## Minimum direct gaps across crystals of three elements

For 14 crystals of three elements, the minimum direct gaps given here were computed with LDA, using FLEUR. All structures were first relaxed with PBE, and the properties were then calculated on those geometries. Mean atomic masses are listed for reference. They follow from the formulas rather than from the calculations.

| crystal | minimum direct gap (eV) | mean atomic mass (u) |
|---|---|---|
| Hf2SnN4 (Imma) | 1.5 | 75.96 |
| MgCd2Se3 (P6_3mc) | 0.7 | 81.01 |
| Cd2TeS (P-4m2) | 0.2 | 96.12 |
| Pb4Te3Se (R-3m) | 0.6 | 161.32 |
| MgCd3S4 (Amm2) | 1.2 | 61.22 |
| SrSnO3 (cubic perovskite) | 1.6 | 50.87 |
| CeAg2As2 (P-3m1) | 0.4 | 101.14 |
| BaAg2Se2 (I4/mmm) | 0.5 | 102.20 |
| Cd2SeS (P3m1) | 0.4 | 83.96 |
| LaAlO3 (R-3c) | 4.0 | 42.78 |
| Al3GaP4 (P-43m) | 1.5 | 34.32 |
| MgMn2Se3 (Cmcm) | 0.2 | 61.85 |
| PbTiO3 (P4mm) | 2.8 | 60.61 |
| CaCdF4 (Pmmn) | 3.9 | 38.08 |

The mean atomic mass and the minimum direct gap largely move against each other, and a smaller minimum direct gap is found mostly among the crystals whose mean atomic mass is higher. Among the crystals that break the pattern are Pb4Te3Se and MgMn2Se3, where a higher mean atomic mass for Pb4Te3Se (161.32 u against 61.85 u) goes with a larger minimum direct gap (0.6 eV against 0.2 eV). Although MgCd3S4 and PbTiO3 are almost equal in mean atomic mass (61.22 u and 60.61 u), they differ markedly in minimum direct gap (1.2 eV and 2.8 eV).